The table below lists the shear modulus, elastic constant C11 and elastic constant C12 of 18 crystals that contain zirconium. All values were calculated with MACE-MPA-0 in MACE 0.3.16.

\begin{tabular}{lrrrr}
\hline
crystal & structure & shear modulus (GPa) & C11 (GPa) & C12 (GPa) \\
\hline
ZrNb2CN2 & I4/mmm & 58.4 & 445.3 & 270 \\
Zr2HfSiO8 & I-42m & 30.0 & 335.7 & 212 \\
Zr5C2O3 & R-3m & 85.6 & 369.2 & 179 \\
ZrHfCrN3 & I4mm & 101.2 & 386.6 & 177 \\
Zr2Hf2GeO10 & R-3m & 88.8 & 354.1 & 157 \\
ZrHf4C4N & R3m & 194.1 & 541.3 & 153 \\
Zr2Hf2C3N & R3m & 187.6 & 522.4 & 147 \\
Zr3Mo2Si3 & P6\_3/mcm & 79.7 & 300.1 & 135 \\
ZrS & WC type & 95.7 & 297.7 & 134 \\
Zr2PC & P4/mmm & 106.1 & 290.7 & 129 \\
ZrCdO3 & R32 & 35.0 & 203.6 & 127 \\
YZrN2 & R-3m & 134.2 & 377.4 & 100 \\
ZrTiGe & I4/mmm & 57.0 & 148.1 & 90 \\
Zr4Al2CO & P-3m1 & 65.7 & 212.3 & 88 \\
Zr2AlBiTe2 & P-4m2 & 50.0 & 123.8 & 70 \\
MgZr2As3Cl & P4/mmm & 34.6 & 122.2 & 65 \\
Zr3N4 & I-43d & 9.9 & 66.6 & 64 \\
ZrWTe8 & P422 & 25.8 & 77.8 & 23 \\
\hline
\end{tabular}

In the elastic constant C12 column, the top value is found for ZrNb2CN2 and the bottom value for ZrWTe8, 270 GPa and 23 GPa respectively. In most pairs of crystals, the one with the higher elastic constant C11 also has the higher elastic constant C12. Zr2Hf2C3N and Zr2HfSiO8 go against this tendency: Zr2Hf2C3N has the higher elastic constant C11 (522.4 GPa against 335.7 GPa), yet its elastic constant C12 is lower, 147 GPa against 212 GPa. The 5 crystals that contain hafnium have a mean elastic constant C12 of 169 GPa, the others one of 113 GPa. The calculations describe each crystal as given, but they do not tell whether all of them can be made. Some of them exist only on paper.